The data set covers 13 films with (101) faces. For each of them it gives the work function and surface energy, calculated with PBE using CP2K.

```
crystal        crystal structure    film  work function (eV)  surface energy (J/m²)
Ta2Co(101)                I4/mcm   5.8 Å                4.24                  2.906
Ta2Si(101)                I4/mcm   9.8 Å                4.11                  2.644
Hf2Ga(101)                I4/mcm   8.3 Å                3.69                  1.838
ZrH(101)                P4_2/mmc   8.2 Å                3.96                  1.531
TiH2(101)                 I4/mmm  12.7 Å                4.23                  1.338
MnGa(101)                 P4/mmm   8.7 Å                4.69                  1.155
HfWO4(101)                P4/mmm   8.7 Å                4.00                  0.955
SrNi2As2(101)             I4/mmm   7.7 Å                4.44                  0.704
In2Ni(101)                I4/mcm   6.3 Å                4.17                  0.684
CrSb2(101)                I4/mcm  10.8 Å                4.36                  0.533
In2Ag(101)                I4/mcm  11.1 Å                3.93                  0.440
AlIn(101)                 P4/mmm   7.7 Å                3.97                  0.383
Li4WO4(101)                 I4/m  11.7 Å                3.05                  0.250
```

As far as this table goes, surface energy does not follow work function in any clear way. A close match in work function does not mean a close match in surface energy. Ta2Si(101) has 4.11 eV and In2Ni(101) 4.17 eV, yet the surface energy is 2.644 J/m² for the one and 0.684 J/m² for the other. The largest work function in the table belongs to MnGa(101), at 4.69 eV, and the smallest to Li4WO4(101), at 3.05 eV.